### Crystals of space group P4/mmm: volume per atom, transverse speed of sound, birefringence and elastic constant C13

Below are 6 crystals of space group P4/mmm with their volume per atom, transverse speed of sound, birefringence and elastic constant C13. All values are calculated: PBEsol, run in VASP.

```json
[
  {"crystal": "GaAlN2", "volume per atom (Å³)": 8.874, "transverse speed of sound (km/s)": 5.60, "birefringence, extraordinary less ordinary index": 0.004, "C13 (GPa)": 174.7},
  {"crystal": "NaLiCl2", "volume per atom (Å³)": 19.401, "transverse speed of sound (km/s)": 2.92, "birefringence, extraordinary less ordinary index": 0.000, "C13 (GPa)": 14.5},
  {"crystal": "KLaHf2O6", "volume per atom (Å³)": 13.578, "transverse speed of sound (km/s)": 3.55, "birefringence, extraordinary less ordinary index": -0.037, "C13 (GPa)": 101.3},
  {"crystal": "ZrTiPb2O6", "volume per atom (Å³)": 13.121, "transverse speed of sound (km/s)": 3.30, "birefringence, extraordinary less ordinary index": -0.004, "C13 (GPa)": 106.0},
  {"crystal": "BaSrTi2O6", "volume per atom (Å³)": 12.240, "transverse speed of sound (km/s)": 4.50, "birefringence, extraordinary less ordinary index": 0.002, "C13 (GPa)": 106.8},
  {"crystal": "BaSrHf2O6", "volume per atom (Å³)": 14.037, "transverse speed of sound (km/s)": 3.64, "birefringence, extraordinary less ordinary index": 0.001, "C13 (GPa)": 80.6}
]
```

The transverse speed of sound and the volume per atom tend to move in opposite directions here. Compare BaSrHf2O6 and ZrTiPb2O6. The transverse speed of sound of BaSrHf2O6 is higher (3.64 km/s against 3.30 km/s), but its volume per atom, 14.037 Å³, is larger than that of ZrTiPb2O6, 13.121 Å³.